Calculated minimum optical phonon frequency, formation energy and maximum zone-centre phonon frequency without LO shift of crystals that contain lanthanum

Listed here are 9 crystals that contain lanthanum with their minimum optical phonon frequency, formation energy and maximum zone-centre phonon frequency without LO shift, calculated at the PET-MAD-S 1.6 level using UPET.

| crystal | structure | min. optical phonon at Γ (cm⁻¹) | formation energy (eV/atom) | max. phonon at Γ, no LO shift (cm⁻¹) |
|---|---|---|---|---|
| LaVN2F2 | Imma | 53 | -2.36 | 992.4 |
| La3Sc3In2C2 | P-4m2 | -145 | -0.54 | 489.6 |
| LaIr3Si2 | P6/mmm | 68 | -1.02 | 388.2 |
| LaTiSi2 | Pmn2_1 | 90 | -0.66 | 341.4 |
| NaCaLaCl6 | P312 | 38 | -2.57 | 267.8 |
| LaAg3Si2 | P6/mmm | -58 | -0.10 | 253.4 |
| LiLa2MgAg4 | P4/mmm | -47 | -0.22 | 222.7 |
| La5Sn3 | P6_3/mcm | 16 | -0.82 | 130.8 |
| La5In3 | P6_3/mcm | -33 | -0.49 | 117.2 |

As a tendency, the formation energy and the minimum optical phonon frequency run in opposite directions: the crystals whose formation energy is higher mostly have a minimum optical phonon frequency that is lower. LaTiSi2 does not fit this tendency: its formation energy is higher than that of NaCaLaCl6 (-0.66 eV/atom against -2.57 eV/atom), yet its minimum optical phonon frequency is higher (90 cm⁻¹ against 38 cm⁻¹). At 90 cm⁻¹, the minimum optical phonon frequency of LaTiSi2 is the highest in the set. The lowest minimum optical phonon frequency belongs to La3Sc3In2C2, with -145 cm⁻¹. Where the table gives a phonon frequency with a minus sign, the frequency is in fact imaginary. Such a mode means that the crystal is not stable in the form I computed.